# Log entry, films that contain tin: work function and density of states near the Fermi level

What follows are 12 films that contain tin with their work function and density of states near the Fermi level. Every value comes from our own LDA calculations in CP2K. The atomic positions and cell shapes used here were obtained earlier with PBEsol.

| crystal | crystal structure | film | work function (eV) | DOS within 0.2 eV of the Fermi level (states/eV per atom) |
|---|---|---|---|---|
| Ni3Sn(100) | Pmmn | 4.2 Å | 4.90 | 1.48 |
| CoCuSn2(11-20) | P-3m1 | 7.9 Å | 4.71 | 0.76 |
| CuSn(10-10) | NiAs type | 3.6 Å | 4.60 | 0.52 |
| SnC(11-20) | P3m1 | 5.3 Å | 4.60 | 0.42 |
| GeSn3C2(11-20) | P3m1 | 5.6 Å | 4.69 | 0.45 |
| Tl2SnPbTe4(100) | C2/m | 22.2 Å | 4.43 | 0.60 |
| CuAg2Sn(010) | P2_1/m | 6.8 Å | 4.84 | 0.32 |
| Ti3Sn(0001) | P6_3/mmc | 7.0 Å | 4.48 | 1.96 |
| Ti2HgSn(110) | Pmmm | 4.8 Å | 4.55 | 1.28 |
| La5Al3Ge5Sn2(110) | – | 8 Å, Sn at the surface | 3.84 | 0.45 |
| MnNi2Sn(110) | Heusler | 6.3 Å | 4.62 | 0.56 |
| Mn3Sn(0001) | P6_3/mmc | 4.2 Å | 4.44 | 1.22 |

We see no clear connection between the density of states near the Fermi level and the work function in these crystals. No crystal in the table has a density of states near the Fermi level above that of Ti3Sn(0001) (1.96 states/eV per atom) or below that of CuAg2Sn(010) (0.32 states/eV per atom).